Table of longitudinal speed of sound, mean nearest-neighbour distance and Debye temperature for crystals that contain lanthanum

The table lists the longitudinal speed of sound, mean nearest-neighbour distance and Debye temperature of 10 crystals that contain lanthanum, calculated with SevenNet-0 in SevenNet 0.13.0.

| crystal | longitudinal speed of sound (km/s) | mean nearest-neighbour distance (Å) | elastic Debye temperature (K) |
|---|---|---|---|
| La3Al2FeO9 (P4/mmm) | 6.958 | 2.065 | 573 |
| La3Si2N3O4 (I-4m2) | 6.741 | 2.106 | 543 |
| LaYSc2O6 (Pmn2_1) | 6.860 | 2.154 | 519 |
| LaNbSi2O8 (I-4m2) | 7.138 | 1.755 | 491 |
| LaCuO3 (cubic perovskite) | 6.210 | 2.097 | 473 |
| BaLaAlO4 (I4mm) | 5.631 | 2.145 | 421 |
| Li3LaAsP (P3m1) | 5.081 | 2.661 | 357 |
| La2YCu3O6 (C2/m) | 5.108 | 1.961 | 284 |
| La2VCuS6 (Fm-3m) | 4.766 | 2.490 | 252 |
| LaCeCd3Pb3 (P-4m2) | 2.852 | 3.398 | 148 |

The mean nearest-neighbour distance is largest for LaCeCd3Pb3 and smallest for LaNbSi2O8, at 3.398 Å and 1.755 Å respectively. A higher longitudinal speed of sound mostly goes with a smaller mean nearest-neighbour distance in these crystals.

Counter to this, LaYSc2O6 combines a higher longitudinal speed of sound than La2YCu3O6 (6.860 km/s against 5.108 km/s) with a larger mean nearest-neighbour distance (2.154 Å against 1.961 Å). Similar longitudinal speed of sound does not imply similar mean nearest-neighbour distance: Li3LaAsP and La2YCu3O6 have values of longitudinal speed of sound of 5.081 km/s and 5.108 km/s, yet values of mean nearest-neighbour distance of 2.661 Å and 1.961 Å. Such calculations leave open whether all of these crystals can be made. A part of them exists only on paper.